**The work function, surface energy and mean nearest-neighbour distance of films with (100) faces from calculation**

Collected below are the work function, surface energy and mean nearest-neighbour distance of 10 films with (100) faces, obtained from PBEsol calculations carried out with VASP 6.6.1.

| crystal | crystal structure | film | work function (eV) | surface energy (J/m²) | mean nearest-neighbour distance (Å) |
|---|---|---|---|---|---|
| InSb(100) | I-4m2 | 5.8 Å | 4.417 | 0.27 | 3.046 |
| RuPb2(100) | rutile | 16.8 Å | 3.963 | 1.06 | 2.660 |
| Pt2SiSn(100) | Pmn2_1 | 3.6 Å | 4.350 | 1.10 | 2.435 |
| TiPtSi2(100) | Pmn2_1 | 8.0 Å | 4.461 | 1.31 | 2.493 |
| MgZnO2(100) | Pmmn | 4.5 Å | 4.406 | 2.08 | 2.067 |
| HfTiSi2(100) | Pmn2_1 | 5.5 Å | 4.009 | 2.13 | 2.476 |
| CoPd(100) | Pmmn | 5.3 Å | 4.658 | 2.14 | 2.414 |
| Ni3Mo(100) | Pmmn | 6.3 Å | 5.075 | 2.59 | 2.458 |
| W2MoSi6(100) | C2/m | 7.8 Å | 4.512 | 2.70 | 2.535 |
| VNi3(100) | I4/mmm | 8.7 Å | 4.814 | 3.04 | 2.413 |

Of the crystals listed, VNi3(100) has the highest surface energy, at 3.04 J/m², and InSb(100) the lowest, at 0.27 J/m². Where the surface energy is higher, the work function is usually larger too. Counter to this trend, the surface energy of HfTiSi2(100) (2.13 J/m²) is higher than that of InSb(100) (0.27 J/m²), and yet the work function of HfTiSi2(100) (4.009 eV) is smaller than that of InSb(100) (4.417 eV).